## Calculated formation energy and band gap of crystals of space group R32

Listed below are 8 crystals of space group R32 together with their formation energy and band gap, as calculated in SIESTA 5.4.2 at the PBEsol level. The mean atomic mass in the table is not a calculated result. It follows directly from the chemical formula.

```
crystal	mean atomic mass (u)	formation energy (eV/atom)	band gap (eV)
Ti3Nb3Bi2	105.03	-0.073	0.0
Ca6Ti2CoNiO12	29.36	-2.800	0.0
ScAlO3	23.99	-3.449	4.4
Sr3LaSi8	52.20	-0.471	0.0
Pb5Sb	192.96	0.020	0.0
ScInO3	41.55	-2.745	2.7
ScGaO3	32.54	-2.880	3.7
KLiTa2O6	50.39	-2.884	2.5
```

Down the group, the band gap falls steadily: ScAlO3 4.4 eV, ScGaO3 3.7 eV, ScInO3 2.7 eV. There is a tendency, rather than a strict rule, for a larger band gap to accompany a lower formation energy. One case running against this is ScInO3, whose band gap (2.7 eV) exceeds that of Ca6Ti2CoNiO12 (0.0 eV) while its formation energy (-2.745 eV/atom) is higher than that of Ca6Ti2CoNiO12 (-2.800 eV/atom). Averaged over the 3 crystals that contain scandium, the band gap is 3.6 eV. For the remaining crystals it is 0.5 eV.